For this table we took 10 crystals that contain iron and ran LDA calculations in VASP to get their degrees of spin polarisation near the Fermi level. We did not relax the structures in these runs. That had been done beforehand with PBEsol. Unlike the other columns, the mean atomic mass needed no calculation, since the formula fixed it.

| crystal | structure | mean atomic mass (u) | degree of spin polarisation (%) |
|---|---|---|---|
| FeB | Cmcm | 33.33 | 58.48 |
| Ca2FePbO6 | I4/m | 43.92 | 77.93 |
| Fe4N | R-3m | 47.48 | 16.25 |
| Ba2MnFeO6 | P4/mmm | 48.14 | 44.35 |
| V3Fe3Co2 | P-4m2 | 54.78 | 10.53 |
| Fe3Ni | C2/m | 56.56 | 22.77 |
| MnFeCo4Ni2 | P3m1 | 57.99 | 17.93 |
| Fe4Co3Pd | Im-3m | 63.32 | 74.71 |
| FeNi6Pt | Pmm2 | 75.39 | 66.34 |
| Fe3Co3Pb2C2 | Pmmm | 78.28 | 1.32 |

Of all the crystals, Ca2FePbO6 had the highest degree of spin polarisation near the Fermi level, 77.93 %, and Fe3Co3Pb2C2 had the lowest degree of spin polarisation near the Fermi level, 1.32 %. Between mean atomic mass and degree of spin polarisation near the Fermi level we found no clear relation in this table.